### On the formation energy, bulk modulus, elastic constant C13 and mean nearest-neighbour distance of crystals of four elements

For 10 crystals of four elements, the formation energy, bulk modulus, elastic constant C13 and mean nearest-neighbour distance were calculated with MACE-MPA-0 using MACE, and the results are given in the following table.

```
crystal              formation energy (eV/atom)  bulk modulus (GPa)  C13 (GPa)  mean nearest-neighbour distance (Å)
Zr2HfNbO8 (R-3m)                         -3.259              251.67      223.1                               2.1900
TaCo3CuW (R3m)                            0.013              229.86      163.7                               2.4925
ZrHfV2N4 (P4/mmm)                        -1.348              234.41      145.8                               2.1716
LiMg2In2Ir3 (P-4m2)                      -0.306              124.37      104.4                               2.7561
Mn3GaFe3Ge (P4mm)                        -0.072              108.44      101.2                               2.5593
Ti6ZnAlC2 (P4/mmm)                       -0.557              139.84       79.3                               2.2377
Zr2Ti2SiGe (P4mm)                        -0.483              117.46       72.0                               2.6252
MgZnHgS3 (P3m1)                          -0.764               56.37       38.5                               2.4327
ZnCdSi2O6 (R3)                           -2.194              105.07       36.8                               1.8552
CsSnI2Cl (P4/mmm)                        -1.262               18.05        8.0                               3.2215
```

The highest bulk modulus in the table was that of Zr2HfNbO8 (251.67 GPa), and the lowest was that of CsSnI2Cl (18.05 GPa). On the whole, where the elastic constant C13 was higher, the bulk modulus was higher too. Compared with ZrHfV2N4, TaCo3CuW had a higher elastic constant C13, 163.7 GPa against 145.8 GPa, and yet a lower bulk modulus, 229.86 GPa against 234.41 GPa, contrary to the tendency. For the 3 crystals in the table that contain zirconium, the bulk modulus averaged 201.18 GPa. The remaining crystals averaged 111.71 GPa.

Whether every one of these crystals could be synthesised was not addressed by the calculations. Some were known only as hypothetical structures.